### Overview of volume per atom and density for crystals that contain palladium

For 8 crystals that contain palladium, the table lists volume per atom and density. These are calculated values, obtained with LDA in VASP. The mean atomic mass follows from the formula alone and needs no calculation of this kind.

```
crystal             volume per atom (Å³)  density (g/cm³)  mean atomic mass (u)
Pd2B (Pnnm)                        12.14            10.20                  74.5
Pd3Tc (Cu3Au type)                 14.01            12.33                 104.1
PdMo (WC type)                     14.47            11.61                 101.2
TiPd (P4/mmm)                      14.53             8.82                  77.1
Nb5Pd3 (R-3m)                      15.97            10.19                  98.0
PdS (P4_2/m)                       16.47             6.98                  69.2
Pd3Bi (Fm-3m)                      16.55            13.25                 132.1
LaPd3S4 (Pm-3n)                    18.19             6.69                  73.3
```

If you compare two crystals, the one with the higher mean atomic mass usually has the higher density as well. There are exceptions, such as TiPd compared with Pd2B. The mean atomic mass is higher for TiPd, at 77.1 u rather than 74.5 u, and yet the density is lower, at 8.82 g/cm³ rather than 10.20 g/cm³. TiPd has heavier atoms than Pd2B and yet is less dense. That is entirely down to the space they occupy, a volume per atom of 14.53 Å³ against 12.14 Å³. With a mean atomic mass of 74.5 u, Pd2B is very close to LaPd3S4 at 73.3 u. Their density is another matter, at 10.20 g/cm³ and 6.69 g/cm³ respectively.